### A table of crystals with the cubic perovskite structure that contain oxygen with density and lattice parameter a

This table lists 7 crystals with the cubic perovskite structure that contain oxygen. For each one it gives the density and lattice parameter a. All values were calculated with WC in SIESTA.

\begin{tabular}{lrr}
\hline
crystal & density (g/cm³) & a (Å) \\
\hline
CaSiO3 & 4.18 & 3.5863 \\
KNbO3 & 4.70 & 3.9908 \\
CaNbO3 & 4.73 & 3.9903 \\
SrNbO3 & 5.81 & 4.0273 \\
BaNbO3 & 6.78 & 4.0854 \\
BaSnO3 & 7.03 & 4.1557 \\
BaTaO3 & 8.97 & 4.0770 \\
\hline
\end{tabular}

Now compare the lattice parameter a with the density. A larger lattice parameter a mostly comes with a higher density. The trend isn't perfect. Compare KNbO3 with CaNbO3. Lattice parameter a: 3.9908 Å and 3.9903 Å. Density: 4.70 g/cm³ and 4.73 g/cm³. So KNbO3 has the larger lattice parameter a, but its density is lower.